# Crystals that contain gold: density, mean nearest-neighbour distance and formation energy

Collected here are 10 crystals that contain gold together with their density, mean nearest-neighbour distance and formation energy, as calculated in the unnamed code with r2SCAN. The mean atomic mass listed here follows from the formula and is not an outcome of the calculations.

| crystal | structure | mean atomic mass (u) | density (g/cm³) | mean nearest-neighbour distance (Å) | formation energy (eV/atom) |
|---|---|---|---|---|---|
| In8AuSb | C222 | 123.73 | 7.79 | 2.87 | -0.09 |
| Au6GeSn | Pmm2 | 171.64 | 15.45 | 2.85 | 0.06 |
| Ag2AuPdSn2 | P4/nmm | 126.09 | 10.77 | 2.75 | -0.14 |
| In4NiAu | P4/mmm | 119.16 | 9.21 | 2.71 | -0.25 |
| GaAu | Cmmm | 133.35 | 11.89 | 2.62 | -0.09 |
| MgAu2P | Cmcm | 112.30 | 10.06 | 2.59 | -0.23 |
| Al2In2CoAu | R-3m | 89.92 | 7.72 | 2.53 | -0.21 |
| In2CuAuS4 | I-4 | 77.30 | 5.67 | 2.38 | -0.53 |
| AlAuSeS | I2_12_12_1 | 83.75 | 6.20 | 2.35 | -0.65 |
| AuO | P2_1/c | 106.48 | 11.98 | 2.01 | -0.11 |

On the whole, the mean atomic mass is higher where the density is higher, although the rule is not strict. AuO and In8AuSb provide a counterexample. The density of AuO is higher (11.98 g/cm³ against 7.79 g/cm³), but the mean atomic mass of AuO is lower (106.48 u against 123.73 u). Comparing In8AuSb with AuO, the heavier atoms of In8AuSb would by themselves raise its density, but they occupy more room, 26.4 Å³ per atom against 14.8 Å³. As density is the mean atomic mass over the volume per atom, this difference in volume is what makes In8AuSb the less dense of the two. The highest density belongs to Au6GeSn (15.45 g/cm³) and the lowest to In2CuAuS4 (5.67 g/cm³).